# Calculated values of minimum direct gaps for crystals that contain tungsten

In the table that follows, 10 crystals that contain tungsten are listed together with their minimum direct gaps. These values were not measured but calculated, with PW91 in GPAW. All structures used here had first been relaxed with rev-vdW-DF2. The mean atomic mass was not a result of the calculations. It followed directly from the formula. It should be kept in mind that some of these crystals existed only on paper, and calculations of this kind did not establish whether each could be made.

| crystal | minimum direct gap (eV) | mean atomic mass (u) |
|---|---|---|
| WMoTe4 (P-6m2) | 0.912 | 131.70 |
| W2Mo2Te7Se (P3m1) | 0.693 | 127.65 |
| WMoTe3Se (C2/m) | 0.966 | 123.59 |
| W3MoTe4Se4 (P3m1) | 0.647 | 122.81 |
| W3MoTe3Se5 (P3m1) | 0.186 | 118.76 |
| WMoTe3S (P3m1) | 0.773 | 115.77 |
| WMoTe2Se2 (P3m1) | 1.106 | 115.49 |
| WTeS (P-3m1) | 1.485 | 114.50 |
| WSeS (P-3m1) | 1.726 | 98.29 |
| WS2 (P6_3/mmc) | 1.797 | 82.65 |

- Of all the crystals listed, WS2 had the largest minimum direct gap and W3MoTe3Se5 the smallest.
- Crystals with a larger minimum direct gap tended to have a lower mean atomic mass.
- An exception was found in WMoTe4 and W3MoTe3Se5. Although the minimum direct gap was larger for WMoTe4 (0.912 eV) than for W3MoTe3Se5 (0.186 eV), the mean atomic mass of WMoTe4 was higher: 131.70 u against 118.76 u.
- The mean minimum direct gap was 0.755 eV for the 7 crystals that contain molybdenum and 1.669 eV for the others.